For 10 sheets that contain indium, the band gap and layer spacing were calculated with rev-vdW-DF2 using Quantum ESPRESSO. The results are tabulated below.

```
crystal,form,band gap (eV),layer spacing (Å)
In2GeTe4,2 layers,0.0,13.3180
Ga2In2SeS3,2 layers,1.3,8.0708
InBr3,3 layers,2.4,6.3544
InGeBiTe4,2 layers,0.0,13.8447
In2SeS,"turned 180°, S over Se",1.2,9.0472
GaIn5Se4S2,2 layers,1.0,8.3114
Ga5InTe6,2 layers,1.1,7.5652
InSe,2 layers,1.4,4.7513
GaInSeS,2 layers,1.1,8.1514
InSiTe3,2 layers,0.5,7.1259
```

Where the band gap was larger, the layer spacing was usually smaller. Against this, In2SeS had a larger band gap than InSiTe3 (1.2 eV and 0.5 eV), while its layer spacing was larger (9.0472 Å and 7.1259 Å). For the 4 entries that contain tellurium, the mean band gap came to 0.4 eV. For the others it came to 1.4 eV.